### Computed band gaps: crystals of four elements

The table lists the band gaps of 13 crystals of four elements, as calculated with PBE in Quantum ESPRESSO. Prior to these calculations, the structures were relaxed with LDA. Mean atomic masses are taken from the formulas and are not results of the calculations. It is known that PBE tends to give band gaps smaller than the measured values.

```
crystal     structure  band gap (eV)  mean atomic mass (u)
VAuC2O6           R-3          0.000                    37
VCo2MoSb4       P-6m2          0.000                    94
MnZn3Be3Co      P-4m2          0.000                    42
TaAlPb2O6      P4/mmm          1.478                    72
Ba2ZrTiO6        Amm2          2.829                    51
Ba2AgAuBi2      P-6m2          0.000                   166
Ba2TaAlO6      P4/mmm          0.916                    58
ZrSnPb2O6      P4/mmm          2.497                    72
BaZr2PbO6        Amm2          3.546                    62
Ba2LaTaO6      P4/mmm          0.000                    69
Sr2ScNbO6        Amm2          1.504                    41
TiNi2PdSi4         Pm          0.000                    48
ZrHfSiO6           P2          4.768                    44
```

The mean band gap is 3.410 eV for the 4 crystals that contain zirconium and 0.433 eV for all others. No clear relation between band gap and mean atomic mass is seen in this table.